## Table of transverse speed of sound and Poisson's ratio: crystals that contain indium

The table below lists the transverse speed of sound and Poisson's ratio of 11 crystals that contain indium, as calculated with PBE+D4 in CP2K 2026.2.

\begin{tabular}{lrrr}
\hline
crystal & structure & transverse speed of sound (km/s) & Poisson's ratio \\
\hline
InBPN & P3m1 & 3.84 & 0.259 \\
InN & rock salt & 3.51 & 0.248 \\
AlIn2AsP2 & P3m1 & 2.78 & 0.285 \\
InN & zinc blende & 2.76 & 0.324 \\
InP & zinc blende & 2.57 & 0.295 \\
InP & wurtzite & 2.56 & 0.295 \\
NaCaIn3P4 & P-43m & 2.20 & 0.342 \\
In3SbP2 & P3m1 & 2.19 & 0.304 \\
InAs & Immm & 2.02 & 0.322 \\
NaSrIn3P4 & P-43m & 1.74 & 0.386 \\
InBi & Pmmn & 1.43 & 0.330 \\
\hline
\end{tabular}

By and large, the transverse speed of sound falls as the Poisson's ratio rises in this table, so that a higher Poisson's ratio usually means a lower transverse speed of sound. Compare InN (zinc blende) with InP (wurtzite). The Poisson's ratio of InN (zinc blende) is 0.324, that of InP (wurtzite) 0.295, and yet the transverse speed of sound of InN (zinc blende) (2.76 km/s) is higher than that of InP (wurtzite) (2.56 km/s).

The highest Poisson's ratio in the table belongs to NaSrIn3P4, at 0.386, and the lowest to InN (rock salt), at 0.248. Among the crystals listed, 3 contain nitrogen. Their Poisson's ratio averages 0.277, compared with 0.320 for the others.